VASP calculations with PBE provided the Fermi velocities of the 20 crystals that contain copper in the table. The structures used here had been relaxed previously with a separate method, PBEsol. The mean atomic mass is not a result of the calculations. It follows from the chemical formula.

```
crystal	structure	mean Fermi velocity (×10⁵ m/s)	mean atomic mass (u)
NiCu	R-3m	3.51	61
NiCu	I4_1/amd	2.08	61
Cu3Rh	Cmmm	3.87	73
ZrHfCu	I4mm	4.07	111
Al3Cu	P-3m1	10.09	36
TaAl2Cu	I-4m2	3.61	75
Ti2AlCu	Pmmm	3.16	47
Ti2CuRh	P4mm	2.60	66
AlCu	R-3m	9.68	45
NiCu	WC type	3.59	61
LaCdCuAu	F-43m	4.51	128
Ti2AlCu	P4mm	2.39	47
NiCuRu2	R-3m	3.24	81
Ti2CuRu	P4mm	2.76	65
Cu3Ru	Cmmm	5.05	73
AlFe2Cu	Pmmm	3.70	51
Cu2AuSn	P-6m2	9.70	111
NiCu2Ag	I4/mmm	5.88	73
AlNiCu	P3m1	4.90	50
CuPt	P4/mmm	4.20	129
```

Al3Cu has the highest Fermi velocity in the table, 10.09 ×10⁵ m/s. The lowest value, 2.08 ×10⁵ m/s, belongs to NiCu (I4_1/amd). For these crystals, the Fermi velocity and the mean atomic mass appear unrelated. Although their Fermi velocity is almost equal, 9.68 ×10⁵ m/s for AlCu and 9.70 ×10⁵ m/s for Cu2AuSn, the two differ clearly in mean atomic mass: 45 u against 111 u. For the 4 crystals that contain titanium, the Fermi velocity averages 2.73 ×10⁵ m/s. The remaining crystals average 5.10 ×10⁵ m/s.